This table reports the mean nearest-neighbour distance, minimum direct gap and ionisation energy of 12 films with (0001) faces, calculated with PBE using VASP.

| crystal | crystal structure | film | mean nearest-neighbour distance (Å) | minimum direct gap (eV) | ionisation energy (eV) |
|---|---|---|---|---|---|
| Sn3N4(0001) | P6_3/m | 6.9 Å | 2.02 | 0.3 | 5.808 |
| SrCdPbP2(0001) | – | 15 Å, Pb at the surface | 2.84 | 0.4 | 3.453 |
| Al5In2N7(0001) | – | 15 Å, In at the surface | 1.93 | 0.5 | 2.607 |
| SrCd2P2(0001) | – | 15 Å, Cd at the surface | 2.73 | 0.7 | 4.193 |
| HfC(0001) | P6_3/mmc | 7.0 Å | 2.22 | 0.9 | 3.987 |
| Al2Rh4S9(0001) | – | 8 Å, Al at the surface | 2.33 | 1.2 | 6.058 |
| Tl6TeO6(0001) | R-3 | 7.5 Å | 2.17 | 1.8 | 5.496 |
| ZnSnO3(0001) | R-3 | 9.5 Å | 2.00 | 1.9 | 6.869 |
| AlN(0001) | P6_3/mmc | 14.6 Å | 1.91 | 3.3 | 5.209 |
| MgO(0001) | P6_3/mmc | 8.5 Å | 2.03 | 3.5 | 5.555 |
| LaCl3(0001) | P6_3/m | 8.8 Å | 2.81 | 3.7 | 7.216 |
| SiO2(0001) | P3_121 | 11.0 Å | 1.60 | 3.7 | 8.360 |

There is a general tendency for the minimum direct gap to be larger where the ionisation energy is higher. This does not hold for Sn3N4(0001) compared with HfC(0001). With a higher ionisation energy, 5.808 eV versus 3.987 eV, Sn3N4(0001) nonetheless has a smaller minimum direct gap, 0.3 eV versus 0.9 eV.

Another exception concerns Al2Rh4S9(0001) and AlN(0001): Al2Rh4S9(0001) has the higher ionisation energy of the two (6.058 eV versus 5.209 eV), yet its minimum direct gap (1.2 eV) is smaller than that of AlN(0001) (3.3 eV). The crystals Tl6TeO6(0001) and MgO(0001) have almost the same ionisation energy, 5.496 eV and 5.555 eV, but clearly different values of minimum direct gap, 1.8 eV and 3.5 eV. On average, crystals that contain oxygen (4 of them) show an ionisation energy of 6.570 eV, and the others one of 4.816 eV.